Values of density and volume per atom in crystals of space group P-4m2 that contain carbon

The density and volume per atom in this table rest on calculations with PBE in the unnamed plane-wave code and cover 8 crystals of space group P-4m2 that contain carbon. The formula gives the mean atomic mass directly. It is not an outcome of the calculations.

```
crystal,density (g/cm³),volume per atom (Å³),mean atomic mass (u)
GePb4C3,8.63,22.55,117.2
Sc2Cu3Ru3C2,7.68,13.14,60.8
Sc2Co3Ru3C2,7.98,12.36,59.4
TaSiC2,7.74,12.50,58.3
NbSiC2,4.82,12.49,36.3
GeC3,5.18,8.71,27.2
VSiC2,3.83,11.18,25.8
GeSnC14,4.86,7.67,22.5
```

Of all entries, GePb4C3 has the largest volume per atom (22.55 Å³) and GeSnC14 the smallest volume per atom (7.67 Å³). As a rule, the mean atomic mass is higher where the volume per atom is larger, with some exceptions.

Against the trend, the mean atomic mass of TaSiC2 is lower than that of Sc2Co3Ru3C2, 58.3 u against 59.4 u, although its volume per atom is larger, 12.50 Å³ against 12.36 Å³. The volume per atom climbs steadily along VSiC2 11.18 Å³, NbSiC2 12.49 Å³, TaSiC2 12.50 Å³, where a single element descends its group.